## Calculated electron affinity, band gap and ionisation energy for films that contain tellurium

This table holds the electron affinity, band gap and ionisation energy of 9 films that contain tellurium. The numbers come from PBEsol calculations run in SIESTA. Structure relaxation was a separate step. It used another method, PBE.

| crystal | crystal structure | film | electron affinity (eV) | band gap (eV) | ionisation energy (eV) |
|---|---|---|---|---|---|
| CdTe(10-10) | P3_221 | 9.3 Å | 4.39 | 0.6 | 5.014 |
| Ge2BiSbTe5(010) | Cm | 12.3 Å | 4.07 | 0.7 | 4.740 |
| AuGe2SbTe5(11-20) | P3m1 | 4.3 Å | 4.06 | 0.3 | 4.342 |
| Ge2TeS(010) | Cm | 8.1 Å | 3.99 | 0.9 | 4.916 |
| Zn4CdTeS4(010) | R3m | 8.0 Å | 3.75 | 1.9 | 5.603 |
| MgZn4Te4Se(100) | Imm2 | 4.4 Å | 3.29 | 2.2 | 5.486 |
| ZnCd4Te5(100) | Imm2 | 4.6 Å | 3.19 | 2.2 | 5.431 |
| BeTe(11-20) | wurtzite | 12.0 Å | 3.04 | 2.4 | 5.478 |
| Mg4TeSe3(11-20) | R3m | 4.3 Å | 2.99 | 3.1 | 6.071 |

Mg4TeSe3(11-20) has the smallest electron affinity of all entries. CdTe(10-10) has the largest electron affinity. As a rule, a larger electron affinity comes with a smaller band gap. There may be exceptions. Not all crystals follow it. CdTe(10-10) has a larger electron affinity than AuGe2SbTe5(11-20), 4.39 eV versus 4.06 eV. Its band gap, however, is larger: 0.6 eV versus 0.3 eV. Take the 3 crystals that contain germanium. On average, their electron affinity is 4.04 eV. The other crystals average 3.44 eV.